# Table of Young's modulus, Poisson's ratio and transverse speed of sound for crystals that contain oxygen

Below are the Young's modulus, Poisson's ratio and transverse speed of sound of 13 crystals that contain oxygen. None of these numbers are measured. They come from PET-OMAD-S calculations done in UPET 0.3.1.

| crystal | Young's modulus (GPa) | Poisson's ratio | transverse speed of sound (km/s) |
|---|---|---|---|
| BaCu2O2 (I4_1/amd) | 55.2 | 0.3764 | 1.814 |
| Nb2O5 (Pmmn) | 134.6 | 0.3550 | 3.313 |
| Rb3TaO8 (I-42m) | 29.7 | 0.3488 | 1.524 |
| In2Si2O7 (C2/m) | 162.6 | 0.3282 | 3.505 |
| MgTa2O6 (C2/m) | 120.3 | 0.3241 | 2.511 |
| KO (P6_3/mmc) | 37.1 | 0.3192 | 2.329 |
| Sr3VPO8 (R3m) | 107.6 | 0.2972 | 3.015 |
| TaAl2SbO8 (P2) | 268.6 | 0.2833 | 3.962 |
| K3W4O12 (Im-3m) | 319.4 | 0.2551 | 4.160 |
| TiSi3O8 (Cmmm) | 426.1 | 0.2336 | 6.375 |
| CaMg3O4 (Pm-3m) | 257.1 | 0.1985 | 5.573 |
| VAlO4 (Cmcm) | 206.3 | 0.1884 | 4.881 |
| CO2 (P4_32_12) | 311.7 | 0.1084 | 6.592 |

At the top end of the transverse speed of sound column sits CO2 with 6.592 km/s. At the bottom end sits Rb3TaO8 with 1.524 km/s. On the whole, the Young's modulus rises along with the transverse speed of sound: where the transverse speed of sound is higher, the Young's modulus is usually higher too. CaMg3O4 and K3W4O12 are a case where the trend breaks. Although CaMg3O4 has the higher transverse speed of sound, at 5.573 km/s versus 4.160 km/s, its Young's modulus is lower, at 257.1 GPa versus 319.4 GPa. Another exception shows up when VAlO4 is compared with TaAl2SbO8. The transverse speed of sound of VAlO4 is higher, 4.881 km/s against 3.962 km/s, yet its Young's modulus is lower: 206.3 GPa for VAlO4 and 268.6 GPa for TaAl2SbO8.